## Point defects in crystals that contain calcium and their calculated substitution energy, density of states near the Fermi level and distance to the site's neighbours

Gathered in the table are 9 point defects in crystals that contain calcium, together with their substitution energy, density of states near the Fermi level and distance to the site's neighbours as calculated with the unnamed plane-wave code using HSE06.

\begin{tabular}{lrrrrr}
\hline
crystal & crystal structure & defect & substitution energy (eV) & DOS within 0.4 eV of the Fermi level (states/eV per atom) & mean distance to neighbours (Å) \\
\hline
Ca3InO & Pm-3m & Cd-doped, cell of 35 atoms & 0.9 & 0.32 & 2.9114 \\
CaAl2Ni3 & P6/mmm & Sr-doped, cell of 36 atoms & 0.5 & 0.28 & 3.2139 \\
CaNiGe & P4/nmm & In-doped, cell of 24 atoms & 0.4 & 0.42 & 2.6898 \\
CaRu4Sn6 & I-42m & Bi-doped, cell of 33 atoms & 0.2 & 0.39 & 2.6976 \\
CaNbPd6 & P4/mmm & Mg-doped, cell of 32 atoms & 0.0 & 0.22 & 2.8450 \\
CaAu2Ge2 & I4/mmm & Al-doped, cell of 25 atoms & -0.4 & 0.28 & 2.5277 \\
CaAl8Au4Si & P4mm & Pt-doped, cell of 28 atoms & -1.4 & 0.25 & 2.4973 \\
CaCuO2 & P4/mmm & Sc-doped, cell of 32 atoms & -1.7 & 0.13 & 2.3165 \\
Ca2CuO3 & Immm & Li-doped, cell of 30 atoms & -1.9 & 0.10 & 1.9689 \\
\hline
\end{tabular}

Li-doped Ca2CuO3 has the smallest distance to the site's neighbours in the table, 1.9689 Å, whereas that of Sr-doped CaAl2Ni3, 3.2139 Å, is the largest. On the whole, the substitution energy and the distance to the site's neighbours rise together: where the substitution energy is higher, the distance to the site's neighbours is usually larger too.

One departure from the trend concerns In-doped CaNiGe and Mg-doped CaNbPd6. Although the substitution energy of In-doped CaNiGe is higher, at 0.4 eV compared with 0.0 eV, its distance to the site's neighbours is smaller, 2.6898 Å against 2.8450 Å. Averaged over the 3 crystals that contain oxygen, the distance to the site's neighbours is 2.3989 Å, while the other crystals average 2.7452 Å. All defects considered here are neutral, with energies given for atoms exchanged with the pure elements.